Computed Young's modulus and longitudinal speed of sound of crystals that contain oxygen

For 9 crystals that contain oxygen we calculated the Young's modulus and longitudinal speed of sound with r2SCAN+SOC in the unnamed code, and the table collects the results.

| crystal | structure | Young's modulus (GPa) | longitudinal speed of sound (km/s) |
|---|---|---|---|
| SrBiIO2 | Cmcm | 57.39 | 3.32 |
| SrBiBrO2 | Cmcm | 56.76 | 3.37 |
| TiSiO4 | C2 | 34.69 | 3.98 |
| SrTaNO2 | Pmc2_1 | 242.78 | 6.11 |
| SrTaNO2 | C2/m | 278.48 | 6.55 |
| ReO3 | ReO3 type | 351.91 | 7.79 |
| WO3 | ReO3 type | 350.72 | 7.91 |
| TcO3 | ReO3 type | 321.06 | 9.31 |
| MoO3 | ReO3 type | 313.26 | 9.49 |

If you sort by Young's modulus, the longitudinal speed of sound tends to climb along with it. It is a tendency, not a strict rule. One pair that breaks the pattern is ReO3 and MoO3. The Young's modulus of ReO3 is 351.91 GPa and that of MoO3 is 313.26 GPa, yet the longitudinal speed of sound of ReO3, 7.79 km/s, is lower than the 9.49 km/s of MoO3.

The longitudinal speed of sound spans from 3.32 km/s for SrBiIO2 up to 9.49 km/s for MoO3. A quick split helps here: the 4 crystals that contain strontium come to 4.84 km/s in mean longitudinal speed of sound, the others to 7.70 km/s.

Calculations like these do not tell us whether all of these crystals can be made, and some exist only on paper.